### Volume per atom and density of crystals that contain palladium

We list below the volume per atom and density of 17 crystals that contain palladium. None of these numbers is measured: all come from SevenNet-0 calculations run in SevenNet.

| crystal | structure | volume per atom (Å³) | density (g/cm³) |
|---|---|---|---|
| InPd | R-3m | 18.861 | 9.74 |
| Zn2PdPt | Pmmm | 14.623 | 12.27 |
| Li2PdO2 | Immm | 10.799 | 4.68 |
| CdPdO2 | Pmna | 14.623 | 7.12 |
| CrPdSb2 | P-3m1 | 20.983 | 7.95 |
| ThPd | Pnma | 24.652 | 11.40 |
| CoNiPd2 | P2/m | 13.420 | 10.22 |
| LiPd2Bi | P4/mmm | 17.794 | 10.00 |
| PdPtSiGe | Pmn2_1 | 16.038 | 10.41 |
| Pd3Sb4 | C2/m | 22.036 | 8.68 |
| NiCuPdSn | Pmmm | 14.629 | 9.86 |
| Pd3Bi2S2 | C2/m | 21.540 | 8.83 |
| Zr9Pd11 | I4/m | 18.734 | 8.83 |
| Ni2PdPtSi4 | Pm | 13.799 | 7.99 |
| PdSe2 | Pa-3 | 20.265 | 7.22 |
| CaPd2Ge2 | I4/mmm | 19.365 | 6.83 |
| CoPd | CsCl type | 13.485 | 10.18 |

The density and the volume per atom do not appear to be related in any clear way here. We use the relation density = mean atomic mass / volume per atom. Taking the mass in u and the volume in Å³, we multiply by 1.6605 to express the density in g/cm³. Although CrPdSb2 and Ni2PdPtSi4 are nearly equal in density, at 7.95 g/cm³ and 7.99 g/cm³, they differ clearly in volume per atom, at 20.983 Å³ and 13.799 Å³. Of all the crystals in the table, Zn2PdPt has the highest density, 12.27 g/cm³, and Li2PdO2 the lowest, 4.68 g/cm³.